## Exercise: comparing outward shift of the neighbours and maximum gap near the Fermi level across point defects in crystals that contain gallium

The values in the table are not measured but calculated: outward shift of the neighbours and maximum gap near the Fermi level for 8 point defects in crystals that contain gallium, obtained with LDA in the unnamed code.

```
crystal      crystal structure                                             defect  mean outward shift of neighbours (Å)  max. gap near the Fermi level (eV)
Ga2In3As2P3               Imm2         Ga vacancy (next to 4 P), cell of 29 atoms                                 −0.15                                0.43
Ga3InCu4O8                C2/m         Ga vacancy (site 1 of 2), cell of 31 atoms                                  0.16                                0.77
AlGa2InO6                   R3  In-on-Ga antisite (site 2 of 2), cell of 40 atoms                                  0.11                                2.86
AlGaO3                     R3c                Ga-on-Al antisite, cell of 40 atoms                                  0.05                                4.17
AlGaCu2Se4                 I-4                       Al vacancy, cell of 39 atoms                                 −0.19                                0.64
Al5GaAs3P2N                 Cm         As vacancy (site 1 of 3), cell of 35 atoms                                 −0.27                                0.59
GaAlAs2                  P-4m2                As-on-Ga antisite, cell of 64 atoms                                  0.14                                0.30
Ga2BP3                      Cc          P vacancy (site 1 of 3), cell of 35 atoms                                  0.40                                0.51
```

The outward shift of the neighbours ranges from −0.27 Å for the As vacancy in Al5GaAs3P2N up to 0.40 Å for the P vacancy in Ga2BP3. In this table, the outward shift of the neighbours and the maximum gap near the Fermi level show no clear relation. Of the crystals in the table, 3 contain arsenic. Their mean outward shift of the neighbours is −0.09 Å, compared with 0.11 Å for all the others.